Here we collect 18 crystals that contain copper together with their volume per atom, Fermi velocity and density of states near the Fermi level. Every value was calculated with r2SCAN, using GPAW.

\begin{tabular}{lrrrr}
\hline
crystal & structure & volume per atom (Å³) & mean Fermi velocity (×10⁵ m/s) & DOS within 0.2 eV of the Fermi level (states/eV per atom) \\
\hline
ZrZnCu2 & Heusler & 14.642 & 5.89 & 0.3 \\
Cu3Ag & C2/m & 13.108 & 10.70 & 0.3 \\
ZrCu & P4/nmm & 17.332 & 5.04 & 0.6 \\
Ti2CoCu & P4/mmm & 13.551 & 2.44 & 1.2 \\
InCuGe & half-Heusler & 19.791 & 9.22 & 0.2 \\
Al2Cu & CdI2 type & 14.316 & 9.80 & 0.3 \\
MgCuSn & half-Heusler & 19.682 & 10.21 & 0.3 \\
AlCuPt2 & P4/mmm & 13.859 & 6.81 & 0.2 \\
Cu3Ir & Cmmm & 12.672 & 5.45 & 0.5 \\
CdCuSb & half-Heusler & 20.927 & 8.36 & 0.3 \\
MgGaCu2 & I-4m2 & 14.070 & 9.16 & 0.3 \\
ZrInCu2 & Heusler & 16.271 & 7.30 & 0.3 \\
CuGeTeSe & P4/mmm & 21.090 & 6.32 & 0.4 \\
LiCu2Si & Heusler & 11.724 & 10.98 & 0.2 \\
Al2Cu & Immm & 14.303 & 11.19 & 0.3 \\
NiCu2Sn & P-6m2 & 15.709 & 5.91 & 0.6 \\
Mg2CuGe & F-43m & 17.059 & 9.41 & 0.4 \\
CuS & zinc blende & 17.362 & 5.04 & 0.8 \\
\hline
\end{tabular}

Of all the crystals in the table, CuGeTeSe has the largest volume per atom, 21.090 Å³, and LiCu2Si the smallest, 11.724 Å³. In this table, the Fermi velocity and the volume per atom show no clear relation to each other. Splitting the table in two, we find a mean volume per atom of 19.313 Å³ for the 3 crystals that contain germanium and of 15.302 Å³ for the rest.